Calculations with r2SCAN, carried out in VASP, give the band gap on the k-point mesh and maximum atomic spin moment of the 16 crystals of space group P1 listed below. All calculations start from structures relaxed earlier with PBE+U. A gap below 0.1 eV counts as zero. No calculation is needed for the mean atomic mass, which is given by the formula.

\begin{tabular}{lrrr}
\hline
crystal & mean atomic mass (u) & gap on the k-point mesh (eV) & max. spin moment of an atom (μB) \\
\hline
Li6V2MnF18 & 20.0 & 0.00 & 2.8 \\
CoBi2O6 & 63.7 & 0.00 & 2.8 \\
KV8O13 & 29.8 & 0.00 & 1.8 \\
KV4Mn3O12 & 30.0 & 0.00 & 4.3 \\
Ca2Al2FeO6 & 26.0 & 0.00 & 3.4 \\
Li3LuV4O12 & 29.6 & 0.22 & 0.9 \\
Ca5V3Fe2O14 & 28.7 & 0.32 & 3.7 \\
Na4Ti3Cr2O12 & 25.3 & 0.42 & 2.2 \\
Li3Mn3AgO6 & 30.0 & 0.45 & 4.4 \\
Sr5V4NiO14 & 38.5 & 0.46 & 1.7 \\
CsRb2V3O6 & 46.1 & 0.48 & 1.7 \\
K2V5O10 & 29.0 & 0.48 & 1.6 \\
Mn5CrO8 & 32.5 & 0.69 & 4.4 \\
NaLi3V2F12 & 20.8 & 0.80 & 1.0 \\
Li6FeO4 & 14.7 & 0.82 & 3.5 \\
NaSrCoF6 & 31.5 & 1.02 & 3.2 \\
\hline
\end{tabular}

Judging from these values, mean atomic mass and maximum atomic spin moment are not related in any evident manner. For KV8O13, the mean atomic mass is 29.8 u and the maximum atomic spin moment is 1.8 μB. For KV4Mn3O12, the mean atomic mass is nearly the same at 30.0 u, while the maximum atomic spin moment is clearly different at 4.3 μB. Averaged over the 4 crystals that contain manganese, the maximum atomic spin moment is 4.0 μB. For the remaining crystals the mean is 2.3 μB.